# Calculated values of density of states near the Fermi level, volume per atom, density and formation energy for crystals that contain cobalt

Using PBE in CP2K, we calculated the density of states near the Fermi level, volume per atom, density and formation energy of 7 crystals that contain cobalt, which the table below summarizes.

```
crystal    structure  DOS within 0.2 eV of the Fermi level (states/eV per atom)  volume per atom (Å³)  density (g/cm³)  formation energy (eV/atom)
Co2NiSi6       P-3m1                                                      0.234                 12.93              4.9                      -0.386
InCo2CuO4       C2/m                                                      0.425                 11.23              6.7                      -0.856
CoIrRuSi6       Imm2                                                      0.352                 14.32              6.7                      -0.357
AlCo2Sb       Pmn2_1                                                      0.823                 14.38              7.7                      -0.045
Co2PdPtO4       C2/m                                                      0.212                 10.60              9.5                      -0.830
HfGa2Co2      I4/mmm                                                      0.552                 14.80              9.8                      -0.261
CoPtSiGe      Pmc2_1                                                      0.243                 14.37             10.2                      -0.423
```

A larger volume per atom is, in most cases, accompanied by a higher formation energy. The trend does not hold for InCo2CuO4 and Co2PdPtO4. Although the volume per atom of InCo2CuO4 is larger (11.23 Å³ compared with 10.60 Å³), its formation energy is lower, at -0.856 eV/atom against -0.830 eV/atom. Values of the formation energy lie between -0.856 eV/atom, for InCo2CuO4, and -0.045 eV/atom, for AlCo2Sb.